Calculated band gaps of crystals that contain hafnium

This page gathers band gaps for 8 crystals that contain hafnium. None of these numbers are measured. They come from rev-vdW-DF2 calculations run in CP2K 2026.2. Before running these calculations, we relaxed all structures with PBE+D3(BJ). The mean atomic mass does not come out of the calculations but follows from the chemical formula.

```
crystal	structure	mean atomic mass (u)	band gap (eV)
ZrHfSi2O8	Amm2	37.82	2.780
Hf2TiS6	C2/m	66.36	0.313
HfSn3SeS7	P3m1	69.83	0.624
ZrHfSn2Se2S6	P3m1	71.45	0.369
HfW2MoS8	P3m1	74.88	0.000
Hf3Te2SeS3	P31m	107.31	0.000
Hf4TeSe7	Pm	116.20	0.000
Hf3Te4	R-3m	149.41	0.000
```

Crystals with a larger band gap tend to have a lower mean atomic mass, though not in every case. An example that breaks the pattern: HfSn3SeS7 (band gap 0.624 eV, mean atomic mass 69.83 u) and Hf2TiS6 (band gap 0.313 eV, mean atomic mass 66.36 u). Although the band gap of HfSn3SeS7 is larger, its mean atomic mass is higher.